PBEsol calculations with VASP 6.6.1 were performed for 10 nitrogen vacancies, and the resulting outward shift of the neighbours and maximum shift of a host atom are given in the table.

| crystal | crystal structure | defect | mean outward shift of neighbours (Å) | max. shift of a host atom (Å) |
|---|---|---|---|---|
| AlBN2 | P3m1 | N vacancy (next to 1 Al and 3 B), cell of 35 atoms | 0.12 | 0.57 |
| Al2PN | R3m | N vacancy, cell of 27 atoms | 0.05 | 0.57 |
| SiGe3N4O2 | P1 | N vacancy (site 1 of 4), cell of 29 atoms | −0.10 | 0.23 |
| Si5GeN8 | Pm | N vacancy (site 5 of 8), cell of 27 atoms | −0.09 | 0.19 |
| Sc2AlInN4 | P-4m2 | N vacancy (next to 2 In and 2 Sc), cell of 31 atoms | −0.11 | 0.16 |
| Hf2Ti6CN7 | I4/mmm | N vacancy (site 1 of 3), cell of 31 atoms | 0.07 | 0.11 |
| MoN | P6_3mc | N vacancy (site 2 of 2), cell of 31 atoms | 0.03 | 0.10 |
| Ti2InN3 | P-3m1 | N vacancy (next to 6 Ti), cell of 23 atoms | 0.08 | 0.08 |
| HfNbCN | P4/mmm | N vacancy, +1.5% biaxial strain in the (001) plane, cell of 31 atoms | 0.05 | 0.07 |
| WN | P6_3/mmc | N vacancy, cell of 31 atoms | −0.03 | 0.04 |

The upper end of the outward shift of the neighbours range is occupied by the N vacancy in AlBN2 (0.12 Å) and the lower end by the N vacancy in Sc2AlInN4 (−0.11 Å). The maximum shifts of a host atom are not ordered in any evident manner by the outward shifts of the neighbours.